The numbers below are calculated, not measured. They give mean nearest-neighbour distance and density for 8 crystals that contain calcium, from MACE-MPA-0 runs in MACE. The mean atomic mass only depends on the formula. It isn't one of the calculated values.

```
crystal             structure  mean atomic mass (u)  mean nearest-neighbour distance (Å)  density (g/cm³)
CaLiInF6                P-31c                  30.6                                 2.11            3.641
KCaI3        cubic perovskite                  92.0                                 3.35            3.233
CaCu3Sn4O12              Im-3                  44.9                                 2.05            6.367
Ca3AsN                   Pnma                  41.8                                 2.53            3.220
CaCO3                    Ama2                  20.0                                 1.51            2.587
SrCaSn2O6                Imm2                  46.1                                 2.15            5.727
CaLaMg4                 F-43m                  46.0                                 3.29            2.678
CaMgSiCO6                  R3                  20.0                                 1.60            2.771
```

Crystals with a higher mean atomic mass mostly have a larger mean nearest-neighbour distance as well. It's a tendency, not a rule. It doesn't hold for every pair. CaCu3Sn4O12 has a mean atomic mass of 44.9 u and CaLiInF6 one of 30.6 u. Still, the mean nearest-neighbour distance of CaCu3Sn4O12 (2.05 Å) is smaller than that of CaLiInF6 (2.11 Å). The largest mean nearest-neighbour distance in the table belongs to KCaI3 (3.35 Å). The smallest belongs to CaCO3 (1.51 Å). A similar mean atomic mass doesn't mean a similar mean nearest-neighbour distance. SrCaSn2O6 has 46.1 u and CaLaMg4 has 46.0 u, yet their mean nearest-neighbour distances are 2.15 Å and 3.29 Å.

These calculations do not show whether all of these crystals can be made. Some exist only on paper.